The table below lists volume per atom, lattice parameter c and band gap for 7 crystals of space group C2 that contain oxygen, calculated with LDA in the unnamed code. The mean atomic mass is not a calculated result. It follows directly from the formula.

| crystal | mean atomic mass (u) | volume per atom (Å³) | c (Å) | band gap (eV) |
|---|---|---|---|---|
| LaScTaNbO8 | 48.8 | 11.84 | 5.0083 | 3.38 |
| ZrHf2GeO8 | 54.1 | 10.50 | 6.9328 | 2.95 |
| Li2S3N2O3 | 18.6 | 12.57 | 6.2010 | 0.28 |
| Cu2SeO | 55.5 | 14.15 | 5.7575 | 0.00 |
| Li2S5N2O | 21.8 | 14.60 | 6.6016 | 0.00 |
| Ba2SrCo3O6 | 52.9 | 14.66 | 6.5383 | 0.00 |
| BaSr2Co3O6 | 48.8 | 14.17 | 6.4884 | 0.00 |

Knowing the band gap of a crystal here tells you little about its lattice parameter c. Lattice parameter c ranges from 5.0083 Å for LaScTaNbO8 to 6.9328 Å for ZrHf2GeO8.